# Computed volume per atom, density and effective hole mass of crystals of space group P4/mmm

Below you find the volume per atom, density and effective hole mass for 6 crystals of space group P4/mmm. The numbers are calculated values. We used PBEsol in Quantum ESPRESSO 7.5. The mean atomic mass is listed for comparison. It is worked out from the formula alone.

| crystal | volume per atom (Å³) | density (g/cm³) | hole mass (mₑ) | mean atomic mass (u) |
|---|---|---|---|---|
| K2HF | 19.64 | 2.1 | 1.15 | 24.6 |
| Hf3SnPb2O9 | 13.87 | 9.7 | 0.45 | 80.8 |
| Na2BrCl | 24.19 | 2.8 | 1.08 | 40.3 |
| NbAlPb2O6 | 12.13 | 8.6 | 0.44 | 63.0 |
| CsKH2 | 26.86 | 2.7 | 0.65 | 43.5 |
| BaTiSO2 | 15.83 | 5.2 | 0.59 | 49.9 |

Of all crystals here, CsKH2 has the largest volume per atom: 26.86 Å³. NbAlPb2O6 has the smallest volume per atom: 12.13 Å³. In most cases a larger effective hole mass goes with a larger volume per atom. Take K2HF and CsKH2. The effective hole mass of K2HF is larger, 1.15 mₑ against 0.65 mₑ. But its volume per atom is smaller, 19.64 Å³ against 26.86 Å³.